The table lists the change in volume per atom and distance to the site's neighbours of 10 point defects in crystals that contain lead, which we calculate with PBEsol in VASP.

```
crystal,crystal structure,defect,change in volume (%),mean distance to neighbours (Å)
Li2Ta2PbO7,I4/mmm,"Cd-doped, cell of 24 atoms",3.909,2.2005
Ni3Pb2S2,R-3m,"Zn-doped, cell of 28 atoms",1.790,2.2480
HgPbO3,R-3c,8.33% N,0.679,2.2243
Si2PbC3,P6_3mc,"B-doped, cell of 36 atoms",0.537,1.9363
Fe2SnPbO6,R3,"Bi-doped, cell of 40 atoms",0.076,2.3791
SnPbTe2,R-3m,"Bi-doped, cell of 28 atoms",-0.418,3.1485
SnPb4Se5,R-3m,8.33% Sb,-0.582,2.9199
PbSe,rock salt,"Ge-doped, cell of 32 atoms",-0.892,2.9434
Pb2SeS,C2/m,12.5% Al,-4.213,2.6137
CdPb4Se5,I4/mmm,25% Al,-6.278,2.8369
```

B-doped Si2PbC3 gives the smallest distance to the site's neighbours we find in this table, 1.9363 Å, while Bi-doped SnPbTe2 gives the largest distance to the site's neighbours, 3.1485 Å. Sorting the rows by change in volume per atom shows that the distance to the site's neighbours mostly drops along the way, so a larger change in volume per atom tends to mean a smaller distance to the site's neighbours.

The tendency does not hold for Bi-doped SnPbTe2 and Pb2SeS with 12.5% Al. Although Bi-doped SnPbTe2 has the larger change in volume per atom of the two, -0.418 % against -4.213 %, its distance to the site's neighbours of 3.1485 Å is larger than the 2.6137 Å of Pb2SeS with 12.5% Al. The tendency fails for Zn-doped Ni3Pb2S2 and B-doped Si2PbC3 too. Here Zn-doped Ni3Pb2S2 reaches the larger change in volume per atom (1.790 % against 0.537 %), and yet the distance to the site's neighbours of Zn-doped Ni3Pb2S2 is larger than that of B-doped Si2PbC3, at 2.2480 Å compared with 1.9363 Å. The 4 crystals that contain selenium have a mean distance to the site's neighbours of 2.8285 Å, the others one of 2.3561 Å.